Band gaps for a set of crystals of three elements

Table contents: band gaps of 6 crystals of three elements, from HSE06@PBE calculations performed with GPAW 26.7.0. All structures had been relaxed with r2SCAN prior to these calculations. The mean atomic mass is not a calculated quantity. It follows directly from the chemical formula.

| crystal | band gap (eV) | mean atomic mass (u) |
|---|---|---|
| Tl3BiSe3 (R3m) | 1.44 | 151.29 |
| CdPbSe2 (P6_3mc) | 1.65 | 119.39 |
| Hf3Si3N8 (R3) | 4.05 | 52.27 |
| AuSi2N3 (Cmc2_1) | 2.84 | 49.19 |
| ZnBe2Cl6 (C222) | 6.29 | 32.90 |
| MgZnO2 (Fd-3m) | 4.59 | 30.42 |

- The data show a general trend of mean atomic mass falling with increasing band gap.
- For Hf3Si3N8 and AuSi2N3 the trend does not hold: Hf3Si3N8 has the larger band gap (4.05 eV, 2.84 eV for AuSi2N3), and its mean atomic mass of 52.27 u is higher than the 49.19 u of AuSi2N3.
- ZnBe2Cl6 has the largest band gap in the table (6.29 eV), and Tl3BiSe3 has the smallest band gap (1.44 eV).